**Calculated elastic constant C13, minimum optical phonon frequency and volume per atom of crystals of space group P4/mmm that contain oxygen**

For 21 crystals of space group P4/mmm that contain oxygen, the elastic constant C13, minimum optical phonon frequency and volume per atom given below were obtained from PET-OMat-S calculations carried out in UPET 0.3.1.

```
crystal     C13 (GPa)  min. optical phonon at Γ (cm⁻¹)  volume per atom (Å³)
TiCrPb2O6      121.23                           −134.0                 12.23
CdCuO2         118.71                            −62.8                 11.87
VPb2AsO6       103.55                           −129.8                 12.45
RbYV2O6        103.23                           −177.4                 11.85
La2CoSiO6      102.66                            −51.6                 11.20
Ba2VRuO6        98.12                            101.3                 13.04
Sr2VGaO6        95.37                           −332.6                 12.00
Sr2FePtO6       94.17                           −262.1                 12.65
BaSrTa2O6       93.35                             60.5                 13.74
La3Al2FeO9      88.16                             71.7                 11.22
CaFe2PbO6       87.40                             35.1                 11.69
Sr2ZrTaO6       81.78                             45.5                 13.99
Sr2TaVO6        80.71                            −95.1                 13.05
Ba2VPO6         79.00                           −590.0                 12.73
Ba2NbInO6       76.41                           −219.8                 15.02
Ba2VSbO6        73.02                             96.3                 14.05
Ba2FeNiO6       69.20                             95.5                 13.17
SnPbSeO2        29.03                           −137.2                 18.93
K2NbBiO6        23.43                           −279.6                 14.45
TeSeO2          −3.84                           −163.7                 21.85
CrW2O9          −7.08                           −235.2                 14.04
```

A higher elastic constant C13 is, for most entries, accompanied by a smaller volume per atom. VPb2AsO6 and La3Al2FeO9 run counter to this tendency. With 103.55 GPa, VPb2AsO6 has a higher elastic constant C13 than La3Al2FeO9 with 88.16 GPa, but a larger volume per atom: 12.45 Å³ compared with 11.22 Å³. With 21.85 Å³, TeSeO2 has the largest volume per atom of all entries, whereas the volume per atom of La2CoSiO6, 11.20 Å³, is the smallest. Imaginary phonon frequencies are listed in the table as negative values. Any such value shows that the structure, in this form, is not stable.